This section treats 10 films with (10-10) faces. The table gives their ionisation energy, electron affinity and minimum direct gap, each computed with PBE in GPAW.

| crystal | crystal structure | film | ionisation energy (eV) | electron affinity (eV) | minimum direct gap (eV) |
|---|---|---|---|---|---|
| SiC(10-10) | wurtzite | 16.1 Å, H-capped | 4.92 | 2.374 | 2.872 |
| K2PtF6(10-10) | P-3m1 | 10.2 Å | 5.84 | 3.313 | 2.527 |
| MgZnSe2(10-10) | P6_3mc | 3.6 Å | 5.96 | 3.512 | 2.451 |
| ZnS(10-10) | – | 10 Å, S at the surface | 6.01 | 3.784 | 2.224 |
| AlSb(10-10) | wurtzite | 3.8 Å | 5.23 | 3.410 | 2.051 |
| ZnTe(10-10) | – | 11 Å, Te at the surface | 5.22 | 3.651 | 1.573 |
| HgTe(10-10) | P3_121 | 10.9 Å | 5.14 | 4.214 | 0.930 |
| ZnO(10-10) | – | 11 Å, Zn at the surface | 5.82 | 4.927 | 0.897 |
| Ge(10-10) | R-3 | 9.4 Å, H-capped | 4.49 | 4.167 | 0.730 |
| MgS(10-10) | P6_3mc | 10.5 Å | 4.31 | 3.966 | 0.346 |

The minimum direct gap and the electron affinity largely run against each other: where the minimum direct gap is larger, the electron affinity is usually smaller. Compare HgTe(10-10) with MgS(10-10). The minimum direct gap of HgTe(10-10) is larger (0.930 eV against 0.346 eV), while its electron affinity is larger (4.214 eV against 3.966 eV). For the minimum direct gap, SiC(10-10) marks the upper end of the table at 2.872 eV, and MgS(10-10) marks the lower end at 0.346 eV.